The table below lists the electron affinity and minimum direct gap of 9 films that contain phosphorus, all calculated with AM05 in SIESTA 5.4.2. Structural relaxation was carried out earlier with PBE and not repeated for these calculations.

| crystal | crystal structure | film | electron affinity (eV) | minimum direct gap (eV) |
|---|---|---|---|---|
| Al2GaAs2P(010) | Imm2 | 6.0 Å | 4.8 | 0.6 |
| In5AsP4(11-20) | R3m | 6.4 Å | 4.3 | 0.9 |
| Al3AsP2(11-20) | P3m1 | 7.9 Å | 4.1 | 1.4 |
| GaInAsP(010) | Pmc2_1 | 21.5 Å | 4.1 | 0.7 |
| Al2In3P5(11-20) | R3m | 8.2 Å | 3.9 | 1.7 |
| Al2GaP3(11-20) | P3m1 | 3.9 Å | 3.5 | 2.2 |
| GaInP2(11-20) | P3m1 | 4.0 Å | 3.5 | 2.0 |
| In3As2P(11-20) | P3m1 | 4.3 Å | 3.4 | 1.9 |
| Ga2BiP(11-20) | R3m | 4.2 Å | 3.4 | 1.6 |

The largest minimum direct gap in the table belongs to Al2GaP3(11-20), at 2.2 eV, and the smallest to Al2GaAs2P(010), at 0.6 eV. As a general trend, a crystal with a larger minimum direct gap tends to have a smaller electron affinity.

Compare Al2GaP3(11-20) with In3As2P(11-20). The minimum direct gap is 2.2 eV for Al2GaP3(11-20) and 1.9 eV for In3As2P(11-20), so Al2GaP3(11-20) has the larger minimum direct gap, but its electron affinity is larger: 3.5 eV against 3.4 eV. A further exception is GaInP2(11-20), which has a larger minimum direct gap than Ga2BiP(11-20) (2.0 eV compared with 1.6 eV) but a larger electron affinity (3.5 eV compared with 3.4 eV). The mean minimum direct gap is 1.1 eV among the 5 crystals that contain arsenic and 1.9 eV among those that do not.